**Ionisation energy, mean nearest-neighbour distance, surface energy and band gap of films that contain indium**

Here you find 10 films that contain indium with their ionisation energy, mean nearest-neighbour distance, surface energy and band gap, all calculated with LDA using CP2K 2026.2.

| crystal | crystal structure | film | ionisation energy (eV) | mean nearest-neighbour distance (Å) | surface energy (J/m²) | band gap (eV) |
|---|---|---|---|---|---|---|
| Al2InSbAs2(100) | Imm2 | 10.5 Å | 5.01 | 2.4918 | 0.706 | 0.6 |
| In3SbAsP(100) | Imm2 | 8.6 Å | 4.81 | 2.5961 | 0.599 | 0.6 |
| Sc2InN3(001) | Immm | 9.6 Å | 4.12 | 2.1244 | 2.950 | 0.7 |
| InBi(110) | zinc blende | 4.7 Å | 4.65 | 2.8411 | 0.359 | 0.8 |
| GaIn2P3(010) | Imm2 | 12.1 Å | 5.21 | 2.4086 | 0.833 | 1.1 |
| GaInSeS(100) | Pmn2_1 | 7.7 Å | 5.81 | 2.3847 | 0.555 | 1.1 |
| InN(110) | zinc blende | 3.6 Å | 5.83 | 2.0420 | 1.388 | 1.2 |
| InAs(110) | zinc blende | 4.3 Å | 5.16 | 2.5703 | 0.542 | 1.5 |
| GaInSbN(11-20) | R3m | 3.9 Å | 5.26 | 2.0829 | 0.400 | 1.5 |
| AlIn2P3(010) | Cc | 3.5 Å | 5.71 | 2.3775 | 0.648 | 2.2 |

I see a tendency for ionisation energy and band gap to go up together, with some exceptions. Compare GaInSeS(100) with InAs(110): with ionisation energy values of 5.81 eV and 5.16 eV, the ionisation energy of GaInSeS(100) is higher. Its band gap, however, is smaller, at 1.1 eV against 1.5 eV. Al2InSbAs2(100) and InBi(110) likewise go against the trend. I get 5.01 eV and 4.65 eV for the ionisation energy of Al2InSbAs2(100) and InBi(110), so Al2InSbAs2(100) has the higher ionisation energy. Its band gap, however, is smaller: 0.6 eV for Al2InSbAs2(100) and 0.8 eV for InBi(110).